## Sheets that contain tellurium, calculated effective electron mass and layer spacing

This page collects calculated effective electron mass and layer spacing for 11 sheets that contain tellurium. The calculations used PBE+D3(BJ) in VASP.

```
crystal          form  electron mass (mₑ)  layer spacing (Å)
CdMoTeO6     2 layers                1.11              9.126
Sb2Te2O      2 layers                1.09              5.717
BiTeI        3 layers                0.43              6.867
GaTe         2 layers                0.27              8.323
Sb2TeSe2     2 layers                0.11              9.601
Sb4Te5Se     2 layers                0.10              9.966
BiSb3Te2Se4  2 layers                0.10              9.627
Sb6Te8S      2 layers                0.10              9.967
BiSbTeSe2    3 layers                0.09              9.631
Bi2Sb4Te9    2 layers                0.09             10.093
Bi2Te3       3 layers                0.08             10.142
```

The layer spacing ranges from 5.717 Å for Sb2Te2O to 10.142 Å for Bi2Te3. On the whole, the layer spacing is smaller in crystals whose effective electron mass is larger. CdMoTeO6 breaks the pattern when set beside BiTeI. Its effective electron mass is larger (1.11 mₑ against 0.43 mₑ). Its layer spacing, however, is larger (9.126 Å against 6.867 Å).